Crystals that contain chlorine: density and mean nearest-neighbour distance

For 9 crystals that contain chlorine I calculated the density and mean nearest-neighbour distance with rVV10, using VASP, and collected the results in the table below. Keep in mind that the mean atomic mass comes from the formula, not from the calculations.

```json
[
  {"crystal": "H5C9SClO (P-1)", "density (g/cm³)": 1.8, "mean atomic mass (u)": 12, "mean nearest-neighbour distance (Å)": 1.276},
  {"crystal": "CrAlCl2O2 (Pmm2)", "density (g/cm³)": 3.2, "mean atomic mass (u)": 30, "mean nearest-neighbour distance (Å)": 2.079},
  {"crystal": "MnCl2 (R-3m)", "density (g/cm³)": 3.1, "mean atomic mass (u)": 42, "mean nearest-neighbour distance (Å)": 2.547},
  {"crystal": "NiCl2 (P4/mmm)", "density (g/cm³)": 3.0, "mean atomic mass (u)": 43, "mean nearest-neighbour distance (Å)": 2.244},
  {"crystal": "VMoCl6 (P-31m)", "density (g/cm³)": 3.2, "mean atomic mass (u)": 45, "mean nearest-neighbour distance (Å)": 2.409},
  {"crystal": "InAgTcCl6 (R3)", "density (g/cm³)": 4.1, "mean atomic mass (u)": 59, "mean nearest-neighbour distance (Å)": 2.481},
  {"crystal": "AgAuTcCl6 (R3)", "density (g/cm³)": 5.0, "mean atomic mass (u)": 68, "mean nearest-neighbour distance (Å)": 2.409},
  {"crystal": "ZnPb2Cl6 (I4/mmm)", "density (g/cm³)": 5.2, "mean atomic mass (u)": 77, "mean nearest-neighbour distance (Å)": 2.680},
  {"crystal": "SnSbCl (P3m1)", "density (g/cm³)": 4.8, "mean atomic mass (u)": 92, "mean nearest-neighbour distance (Å)": 2.992}
]
```

Looking down the columns, crystals with a higher mean atomic mass usually also show a larger mean nearest-neighbour distance. Compare AgAuTcCl6 with MnCl2. Although AgAuTcCl6 has the higher mean atomic mass, 68 u against 42 u, its mean nearest-neighbour distance of 2.409 Å is smaller than that of MnCl2, 2.547 Å. These numbers do not show which of the crystals can be made. Some of them have so far only been described on paper.